## Bulk modulus and longitudinal speed of sound of crystals of space group Fd-3m

Listed below are 18 crystals of space group Fd-3m with their bulk modulus and longitudinal speed of sound, all calculated in the unnamed plane-wave code with PBE.

```
crystal  bulk modulus (GPa)  longitudinal speed of sound (km/s)
Rh                      198                               5.164
TiO2                     91                               8.000
Ni                      170                               5.673
Co                      188                               5.904
Hf3N4                   214                               5.709
SnSe2                    30                               3.205
Si3N4                   294                              12.579
LiReO4                   34                               3.107
Ge3N4                   212                               8.170
TaAgO3                  127                               5.185
Zr3N4                   204                               7.463
VAgO3                   142                               5.759
AgNbO3                  119                               5.711
AgPO3                   198                               7.058
TiNbN2                  293                               8.527
SnS2                     38                               4.141
Pd                      149                               4.468
AgSbO3                  123                               5.612
```

The highest bulk modulus is found for Si3N4 and the lowest for SnSe2, with 294 GPa and 30 GPa. A higher bulk modulus mostly goes with a higher longitudinal speed of sound. Rh has a higher bulk modulus than TiO2 (198 GPa against 91 GPa). Its longitudinal speed of sound, at 5.164 km/s, is nevertheless lower than the 8.000 km/s of TiO2. With almost equal bulk modulus, 294 GPa for Si3N4 and 293 GPa for TiNbN2, the two differ clearly in longitudinal speed of sound: 12.579 km/s against 8.527 km/s. Averaged over the 5 crystals that contain nitrogen, the bulk modulus is 243 GPa, against 124 GPa for the rest.